The band gaps of 10 crystals that contain sodium were calculated with PBE in VASP, and the results are collected in the following table. Before these calculations, the structures were relaxed with LDA, a different method. Only the mean atomic mass does not stem from the calculations, since the formula already determines it.

```
crystal           structure  mean atomic mass (u)  band gap (eV)
NaTaS3     cubic perovskite                 60.02           0.00
NaTaS2O              P4/mmm                 56.81           0.00
NaTiAsCl                R3m                 45.31           0.00
Na2Ta2S5O            I4/mmm                 58.42           0.00
Na3FeO4              Pmn2_1                 23.60           0.27
NaTaSO2              P4/mmm                 53.60           1.43
Na2S           antifluorite                 26.01           2.73
NaLiNb2O6                R3                 31.17           3.23
NaLiTa2O6                R3                 48.78           3.55
NaF               rock salt                 20.99           6.82
```

Broadly speaking, the crystals with a larger band gap are those with a lower mean atomic mass, though the link is a tendency rather than a rule. One exception is NaLiTa2O6 compared with Na3FeO4. Its band gap of 3.55 eV exceeds the 0.27 eV of Na3FeO4, while its mean atomic mass of 48.78 u is higher than the 23.60 u of Na3FeO4.

As a rule, PBE gives band gaps that are smaller than those found by measurement.